Calculation setup: PBE, code GPAW 26.7.0. The table gives mean nearest-neighbour distance and minimum direct gap for 11 films that contain germanium.

<table>
<tr><th>crystal</th><th>crystal structure</th><th>film</th><th>mean nearest-neighbour distance (Å)</th><th>minimum direct gap (eV)</th></tr>
<tr><td>GeO2(0001)</td><td>P3_121</td><td>9.6 Å</td><td>1.7705</td><td>3.411</td></tr>
<tr><td>SiGeN2O(100)</td><td>P2_1</td><td>4.8 Å</td><td>1.6736</td><td>2.683</td></tr>
<tr><td>SiGeO4(010)</td><td>P2_12_12</td><td>7.0 Å</td><td>1.7296</td><td>2.611</td></tr>
<tr><td>Ge2N2O(110)</td><td>–</td><td>9 Å, N at the surface</td><td>1.7968</td><td>1.874</td></tr>
<tr><td>Ge2SnTeSe2(11-20)</td><td>P3m1</td><td>8.3 Å</td><td>2.6774</td><td>0.908</td></tr>
<tr><td>Ge2SnTe2Se(11-20)</td><td>P3m1</td><td>8.5 Å</td><td>2.7407</td><td>0.856</td></tr>
<tr><td>SnGeSiC(11-20)</td><td>P3m1</td><td>3.8 Å</td><td>2.0077</td><td>0.759</td></tr>
<tr><td>GeTe(11-20)</td><td>–</td><td>13 Å, Ge at the surface</td><td>2.8069</td><td>0.748</td></tr>
<tr><td>ZrGeSeO3(001)</td><td>–</td><td>11 Å, Se at the surface</td><td>1.9597</td><td>0.748</td></tr>
<tr><td>CdGeAs2(110)</td><td>I-42d</td><td>6.4 Å</td><td>2.4886</td><td>0.561</td></tr>
<tr><td>Li2MgGe2Sn(11-20)</td><td>R3m</td><td>4.5 Å</td><td>2.6819</td><td>0.439</td></tr>
</table>

Mean nearest-neighbour distance ranges from 1.6736 Å for SiGeN2O(100) to 2.8069 Å for GeTe(11-20). In most cases, the crystal with the larger mean nearest-neighbour distance has the smaller minimum direct gap. Compare Ge2SnTeSe2(11-20) with ZrGeSeO3(001): mean nearest-neighbour distance 2.6774 Å against 1.9597 Å, so Ge2SnTeSe2(11-20) has the larger mean nearest-neighbour distance. Its minimum direct gap, 0.908 eV, is still larger than the 0.748 eV of ZrGeSeO3(001). The mean nearest-neighbour distance of GeO2(0001) (1.7705 Å) is close to that of Ge2N2O(110) (1.7968 Å). Their minimum direct gap values, 3.411 eV and 1.874 eV, are not.